Record of work function and density of states near the Fermi level for films with (100) faces

Below: work function and density of states near the Fermi level for 7 films with (100) faces, as calculated with PBE in GPAW 26.7.0. The calculations started from structures already relaxed with PBEsol.

```
crystal,crystal structure,film,work function (eV),DOS within 0.2 eV of the Fermi level (states/eV per atom)
TiSi(100),Pnma,9.7 Å,2.98,0.555
HfTiSi2(100),Pmn2_1,5.5 Å,3.93,0.524
In6Sn(100),C2/m,11.2 Å,3.94,0.579
TiWSi2Ge2(100),C2,8.3 Å,4.39,0.554
Au2SnTe3(100),Imm2,6.8 Å,4.44,0.299
TiSe(100),Pnma,9.6 Å,4.61,0.778
WGe2(100),I4/mmm,14.9 Å,4.73,0.474
```

The work function and the density of states near the Fermi level did not follow each other in any clear way here. The 4 crystals that contain titanium had a mean density of states near the Fermi level of 0.603 states/eV per atom. The others had a mean of 0.451 states/eV per atom.